Calculated with PET-MAD-S 1.6 in UPET, the mean nearest-neighbour distance, longitudinal speed of sound, Debye temperature and shear modulus of 11 crystals that contain barium are set out below.

```
crystal            structure  mean nearest-neighbour distance (Å)  longitudinal speed of sound (km/s)  elastic Debye temperature (K)  shear modulus (GPa)
BaCd2As2               P-3m1                               2.8650                               3.716                            232                27.51
Ba2CaMoO6              Fm-3m                               2.1645                               5.982                            460                66.29
BaNbO3      cubic perovskite                               2.2210                               6.641                            518                94.20
Ba2Hf2H3N3             P-4m2                               2.2553                               5.081                            399                66.70
BaMgI2F2                  Cm                               2.4188                               3.073                            171                10.95
BaTaO3      cubic perovskite                               2.2124                               5.895                            464                99.82
Ba2ZrTiO6              Fm-3m                               2.1810                               6.979                            567               104.34
BaO                rock salt                               2.7704                               4.629                            313                40.95
BaPt2            cubic Laves                               2.9884                               3.454                            205                39.80
Ba2HF3                   R3m                               2.6774                               4.356                            297                27.19
BaAgBi              P6_3/mmc                               3.1496                               3.049                            185                24.61
```

There is a general tendency for a larger mean nearest-neighbour distance to be accompanied by a lower longitudinal speed of sound. One departure from the tendency involves BaCd2As2 and BaMgI2F2. Although BaCd2As2 has the larger mean nearest-neighbour distance of the two, at 2.8650 Å against 2.4188 Å, its longitudinal speed of sound of 3.716 km/s is higher than the 3.073 km/s of BaMgI2F2.